The table holds 8 crystals of three elements. It lists their elastic constant C13, density, elastic constant C12 and transverse speed of sound. The unnamed code was used to compute these with PBE.

```
crystal           C13 (GPa)  density (g/cm³)  C12 (GPa)  transverse speed of sound (km/s)
Li6BiAs (P4/mmm)       25.3              4.1     -10.71                               2.5
AuPS4 (I-4)            21.4              4.1       0.78                               1.7
GaIn4P5 (I-4m2)        47.2              4.5      24.92                               2.7
YSc4N5 (R-3m)          85.9              4.6      95.40                               5.5
Ba3V2O7 (I4/mmm)       71.2              6.2      84.78                               3.1
YTaGa6 (I4mm)          53.5              8.0      59.01                               2.6
Y2InTl5 (I4/mmm)       38.9             10.1      33.54                               1.2
WMoN2 (P6_3/mmc)      216.7             12.6     236.82                               4.0
```

The transverse speed of sound mostly grows with the elastic constant C13. A few crystals may break this pattern. YTaGa6 and GaIn4P5 go against this tendency. YTaGa6 has the higher elastic constant C13, 53.5 GPa against 47.2 GPa. Yet its transverse speed of sound is lower, 2.6 km/s against 2.7 km/s.